Listed are 6 films that contain sulfur with their electron affinity, band gap and ionisation energy, as calculated with optB88-vdW in SIESTA. The calculations use structures relaxed with PBEsol.

| crystal | crystal structure | film | electron affinity (eV) | band gap (eV) | ionisation energy (eV) |
|---|---|---|---|---|---|
| InBiS3(010) | P2_1/m | 7.7 Å | 3.992 | 1.75 | 5.74 |
| Sn2TeS(11-20) | R-3m | 8.5 Å | 3.924 | 0.70 | 4.62 |
| Sn2SeS(11-20) | R-3m | 8.3 Å | 3.846 | 0.80 | 4.65 |
| Pb2SeS(11-20) | P3m1 | 4.2 Å | 3.558 | 1.29 | 4.85 |
| SrCa4S5(11-20) | R-3m | 8.1 Å | 2.003 | 2.32 | 4.32 |
| BaZnSO(100) | Cmcm | 3.9 Å | 1.486 | 3.06 | 4.55 |

The ionisation energy and the electron affinity largely follow each other: a higher ionisation energy usually comes with a larger electron affinity. One exception is Pb2SeS(11-20) compared with Sn2TeS(11-20): its ionisation energy is higher (4.85 eV against 4.62 eV), but its electron affinity is smaller (3.558 eV against 3.924 eV). The ionisation energy ranges from 4.32 eV for SrCa4S5(11-20) to 5.74 eV for InBiS3(010).